Rhenium-doped crystals: maximum atomic spin moment and gap between filled and empty levels

We report the maximum atomic spin moment and gap between filled and empty levels of 8 rhenium-doped crystals, calculated at the HSE06 level with VASP. Before the present calculations, each structure was relaxed with r2SCAN.

```
crystal    crystal structure                      defect  max. spin moment of an atom (μB)  gap between filled and empty levels (eV)
ZnS                   P6_3mc  Re-doped, cell of 36 atoms                             0.606                                     0.000
ZnTe             zinc blende  Re-doped, cell of 32 atoms                             0.723                                     0.117
Ta3N5                   Cmcm  Re-doped, cell of 48 atoms                             1.480                                     1.071
LiNbO3                   R3c  Re-doped, cell of 40 atoms                             1.606                                     1.171
TaInO4                  P2/c  Re-doped, cell of 24 atoms                             1.664                                     1.875
Bi2SeO2               I4/mmm  Re-doped, cell of 45 atoms                             1.749                                     0.458
SnS2                   Fd-3m  Re-doped, cell of 24 atoms                             2.407                                     1.156
Rb3Cr2Cl9           P6_3/mmc  Re-doped, cell of 28 atoms                             2.943                                     1.444
```

Across the set, gap between filled and empty levels spans 0.000 eV (Re-doped ZnS) to 1.875 eV (Re-doped TaInO4). The data show a tendency for maximum atomic spin moment to be larger where gap between filled and empty levels is larger. An exception is Re-doped LiNbO3, whose gap between filled and empty levels of 1.171 eV exceeds that of Re-doped Bi2SeO2 (0.458 eV), yet whose maximum atomic spin moment (1.606 μB) is smaller than that of Re-doped Bi2SeO2 (1.749 μB).